## Crystals that contain oxygen and their minimum optical phonon frequency, density, maximum zone-centre phonon frequency without LO shift and mean nearest-neighbour distance

This table covers 11 crystals that contain oxygen. For each crystal it gives the minimum optical phonon frequency, density, maximum zone-centre phonon frequency without LO shift and mean nearest-neighbour distance. The values come from calculations with PBEsol+D3(BJ) in the unnamed code.

| crystal | structure | min. optical phonon at Γ (cm⁻¹) | density (g/cm³) | max. phonon at Γ, no LO shift (cm⁻¹) | mean nearest-neighbour distance (Å) |
|---|---|---|---|---|---|
| SO2 | Aea2 | 61 | 2.104 | 1278.2 | 1.453 |
| MgO2 | Pa-3 | 216 | 3.364 | 914.1 | 1.674 |
| TiO2 | I4_1/amd | 142 | 3.969 | 628.9 | 1.921 |
| KNbO3 | P4mm | -102 | 4.764 | 577.9 | 2.093 |
| Mg2SiSnO6 | R3 | 199 | 4.933 | 706.7 | 1.872 |
| ScZnGaO4 | R3m | 100 | 5.241 | 662.5 | 1.951 |
| AlCuO2 | P6_3/mmc | 72 | 5.246 | 853.1 | 1.855 |
| ZnAlGaO4 | R3m | 102 | 5.275 | 748.2 | 1.914 |
| KLaZr2O6 | I-42m | -97 | 5.652 | 797.2 | 2.178 |
| AlAgO2 | P6_3/mmc | 47 | 6.460 | 800.4 | 1.949 |
| InGaZnO4 | R3m | 86 | 6.480 | 640.8 | 1.972 |

The mean nearest-neighbour distance and the maximum zone-centre phonon frequency without LO shift tend to move in opposite directions. There may be exceptions. The tendency does not hold for KLaZr2O6 and TiO2. The mean nearest-neighbour distance of KLaZr2O6 is 2.178 Å, that of TiO2 is 1.921 Å. The maximum zone-centre phonon frequency without LO shift of KLaZr2O6 is 797.2 cm⁻¹, that of TiO2 is 628.9 cm⁻¹, so it is higher for KLaZr2O6. The highest maximum zone-centre phonon frequency without LO shift in the table belongs to SO2, at 1278.2 cm⁻¹. The lowest belongs to KNbO3, at 577.9 cm⁻¹.

Check the phonon table for negative frequencies. Each one stands for an imaginary frequency. Their presence means that this form of the structure is not stable.